Bulk modulus, mean nearest-neighbour distance and longitudinal speed of sound in a set of crystals that contain sulfur

In the following table I have gathered the bulk modulus, mean nearest-neighbour distance and longitudinal speed of sound of 8 crystals that contain sulfur, which were obtained from SevenNet-l3i5 calculations carried out in SevenNet.

| crystal | structure | bulk modulus (GPa) | mean nearest-neighbour distance (Å) | longitudinal speed of sound (km/s) |
|---|---|---|---|---|
| Li4SnS3O | Cmc2_1 | 38.35 | 2.160 | 4.8 |
| In3Te2S | P-3m1 | 43.41 | 2.994 | 3.2 |
| Hg3SeS2 | P3m1 | 46.53 | 2.620 | 3.0 |
| Mg2Cd2SeS3 | Cm | 50.33 | 2.514 | 4.5 |
| TaPb2SbS6 | C2/m | 52.94 | 2.569 | 3.4 |
| TaNbS8 | P422 | 54.86 | 2.257 | 4.5 |
| ZnPb3S4 | Pm-3m | 55.41 | 2.922 | 3.7 |
| YTaS4 | C2/c | 69.82 | 2.435 | 4.6 |

Of all the crystals in the table, In3Te2S has the largest mean nearest-neighbour distance at 2.994 Å, while Li4SnS3O has the smallest mean nearest-neighbour distance at 2.160 Å. The longitudinal speed of sound and the mean nearest-neighbour distance appear to be inversely linked, since a higher longitudinal speed of sound generally comes with a smaller mean nearest-neighbour distance in this set. One exception can be seen when comparing In3Te2S with Hg3SeS2. Although In3Te2S has the higher longitudinal speed of sound (3.2 km/s against 3.0 km/s), its mean nearest-neighbour distance of 2.994 Å is larger than that of Hg3SeS2, which is 2.620 Å.